Calculated density of states near the Fermi level, defect formation energy and maximum atomic spin moment for point defects in crystals that contain vanadium

The table lists the density of states near the Fermi level, defect formation energy and maximum atomic spin moment of 8 point defects in crystals that contain vanadium. All values were calculated with PBEsol in VASP.

```
crystal    crystal structure                                                      defect  DOS within 0.4 eV of the Fermi level (states/eV per atom)  defect formation energy (eV)  max. spin moment of an atom (μB)
NbVO4                 P2_1/c          O vacancy (next to 1 Nb and 2 V), cell of 35 atoms                                                        0.5                          5.16                             1.785
V2CoNiSi2                R3m  V-on-Si antisite (next to 1 Co and 3 Ni), cell of 24 atoms                                                        0.6                          2.56                             0.133
TaNbV2O8                Cmm2            Nb-on-V antisite (site 2 of 2), cell of 24 atoms                                                        0.4                          0.12                             1.847
VCrO3                    R3c                                 V vacancy, cell of 39 atoms                                                        0.4                          3.32                             2.504
VFe2Sn               Heusler                         Sn-on-Fe antisite, cell of 32 atoms                                                        1.0                          3.37                             1.222
VClO                       –                          V vacancy, sheet, cell of 23 atoms                                                        0.7                          1.72                             1.596
VAlFe2               Heusler                         Fe-on-Al antisite, cell of 32 atoms                                                        0.4                          1.76                             2.688
V6O7F5                  Amm2                            C interstitial, cell of 37 atoms                                                        0.5                          3.94                             2.008
```

There is a negative tendency. Where the density of states near the Fermi level is higher, the maximum atomic spin moment is mostly smaller. An exception: the Sn-on-Fe antisite in VFe2Sn has a higher density of states near the Fermi level than the V-on-Si antisite in V2CoNiSi2 (1.0 states/eV per atom against 0.6 states/eV per atom). Its maximum atomic spin moment is larger all the same (1.222 μB against 0.133 μB). The maximum atomic spin moment ranges from 0.133 μB for the V-on-Si antisite in V2CoNiSi2 to 2.688 μB for the Fe-on-Al antisite in VAlFe2.

All defects carry no charge. Energies are given for exchange of atoms with the pure elements.